# Computed electron affinity and minimum direct gap for films that contain copper

In SIESTA, with PBE, the electron affinity and minimum direct gap were calculated for 15 films that contain copper, and the table reports the results. All calculations start from structures previously relaxed with PBEsol.

| crystal | crystal structure | film | electron affinity (eV) | minimum direct gap (eV) |
|---|---|---|---|---|
| InCuSe2(110) | I-42d | 4.1 Å | 3.86 | 1.451 |
| InCu3O2(0001) | R-3m | 13.1 Å | 3.92 | 0.313 |
| CuH(10-10) | wurtzite | 9.8 Å | 3.80 | 1.242 |
| CuAsS(010) | Pnma | 5.6 Å | 3.86 | 0.958 |
| TiCdCu2S4(100) | I-42m | 10.9 Å | 5.52 | 0.843 |
| Li2AlCuAs2(11-20) | R3m | 4.1 Å | 2.42 | 1.344 |
| LuCuS2(11-20) | P3m1 | 3.8 Å | 2.86 | 2.175 |
| Cu2SnS3(010) | Cc | 17.2 Å | 4.68 | 0.189 |
| AlCuTe2(11-20) | P3m1 | 4.2 Å | 3.23 | 1.884 |
| CdCu2GeSe4(100) | I-42m | 11.5 Å | 4.71 | 0.799 |
| AlIn2Cu3O6(010) | C2/m | 14.2 Å | 3.66 | 0.428 |
| Li3Cu2Br5(001) | – | 14 Å, Cu at the surface | 3.59 | 2.119 |
| MgCuO2(100) | Pmn2_1 | 6.6 Å | 5.14 | 0.584 |
| CuAgI2(11-20) | P3m1 | 6.5 Å | 3.20 | 2.168 |
| CuScO2(11-20) | P6_3/mmc | 6.4 Å | 1.80 | 2.410 |

Among these crystals, TiCdCu2S4(100) has the largest electron affinity, at 5.52 eV, while CuScO2(11-20) has the smallest, at 1.80 eV. In general, a larger minimum direct gap goes with a smaller electron affinity in this table. Compare TiCdCu2S4(100) and InCu3O2(0001). Although the minimum direct gap of TiCdCu2S4(100) is larger (0.843 eV against 0.313 eV), its electron affinity (5.52 eV) is larger than the 3.92 eV of InCu3O2(0001).